Crystals of space group P31m that contain phosphorus: band gaps

Calculated values of band gaps are tabulated for 6 crystals of space group P31m that contain phosphorus. The method is HSE06 and the unnamed program. All structures were first relaxed using r2SCAN. Unlike the other columns, the mean atomic mass comes directly from the formula.

<table>
<tr><th>crystal</th><th>mean atomic mass (u)</th><th>band gap (eV)</th></tr>
<tr><td>GaB5P6</td><td>25.8</td><td>1.701</td></tr>
<tr><td>B6SbP5</td><td>28.5</td><td>1.701</td></tr>
<tr><td>B6Sb5P</td><td>58.7</td><td>1.343</td></tr>
<tr><td>In6SbAs2P3</td><td>87.8</td><td>0.571</td></tr>
<tr><td>Ga6Sb3As2P</td><td>80.4</td><td>0.000</td></tr>
<tr><td>Ga6Sb3AsP2</td><td>76.7</td><td>0.000</td></tr>
</table>

Averaged over the 3 crystals that contain boron, the band gap is 1.582 eV, against 0.190 eV for the rest. The mean atomic mass tends to fall as the band gap rises. In6SbAs2P3 and Ga6Sb3AsP2 go against this: In6SbAs2P3 has the larger band gap (0.571 eV against 0.000 eV), yet its mean atomic mass is higher (87.8 u against 76.7 u).